The table lists the ionisation energy, electron affinity and band gap of 10 films that contain oxygen. All values were calculated with vdW-DF-cx in SIESTA. Relaxation of the structures preceded these runs and used PBEsol.

```
crystal	crystal structure	film	ionisation energy (eV)	electron affinity (eV)	band gap (eV)
NbNO(010)	P2_1/c	7.5 Å	3.078	2.1	1.0
Al4GeO8(001)	C2/m	22.7 Å	6.715	4.7	2.0
InAgO2(11-20)	R-3m	8.2 Å	5.081	4.6	0.5
TaPO5(100)	P4/nmm	6.5 Å	7.928	5.0	2.9
MgTaNbO6(100)	P-42_1m	7.1 Å	7.777	5.1	2.7
Y2SO2(11-20)	P-3m1	7.5 Å	4.324	1.8	2.5
LiLa2TaO6(010)	P2_1/c	11.5 Å	5.538	2.0	3.5
ZrO2(100)	Pca2_1	10.5 Å	7.131	3.6	3.5
ZrTiO4(001)	P2_1	5.1 Å	4.371	1.7	2.7
SiO2(0001)	P3_221	9.1 Å	8.478	4.8	3.7
```

A higher ionisation energy usually goes with a larger band gap in this table. Compare MgTaNbO6(100) and LiLa2TaO6(010). MgTaNbO6(100) has the higher ionisation energy, 7.777 eV against 5.538 eV. Its band gap, 2.7 eV, is still smaller than the 3.5 eV of LiLa2TaO6(010). The band gap spans from 0.5 eV for InAgO2(11-20) to 3.7 eV for SiO2(0001).